Effective electron mass, minimum direct gap and effective hole mass in a set of crystals that contain barium

For 11 crystals that contain barium we calculated the effective electron mass, minimum direct gap and effective hole mass with GLLB-SC, using GPAW 26.7.0, and the results are collected in the following table. The calculations start from structures that had already been relaxed with PBEsol.

```
crystal,electron mass (mₑ),minimum direct gap (eV),hole mass (mₑ)
BaTeSe (Fmmm),0.4,1.7,0.47
BaBeTe2 (R-3m),0.4,2.0,0.26
BaMg2Sb2 (P-3m1),0.3,2.6,0.28
Ba2PI (R-3m),0.5,2.8,1.55
Ba3SeS2 (P-6m2),0.6,4.4,1.07
BaO (rock salt),0.5,4.4,1.04
BaCa2S3 (P-3m1),0.5,4.5,0.60
Ba2ZnWO6 (Fm-3m),2.1,5.2,0.90
Ba2SnO4 (I4/mmm),0.5,5.6,1.84
BaPb2As2O8 (P1),0.6,5.8,1.84
BaH2 (Pnma),0.6,6.1,1.12
```

- BaH2 has the largest minimum direct gap here, 6.1 eV, while BaTeSe has the smallest minimum direct gap, 1.7 eV.
- As a rule of thumb for this table, the effective electron mass is larger in crystals whose minimum direct gap is larger.
- Ba2SnO4 and Ba3SeS2 go against this. Although Ba2SnO4 has the larger minimum direct gap of the two, 5.6 eV against 4.4 eV, its effective electron mass is smaller, 0.5 mₑ against 0.6 mₑ.
- Among the crystals that contain oxygen, 4 in all, the mean minimum direct gap is 5.2 eV, while the remaining crystals average 3.4 eV.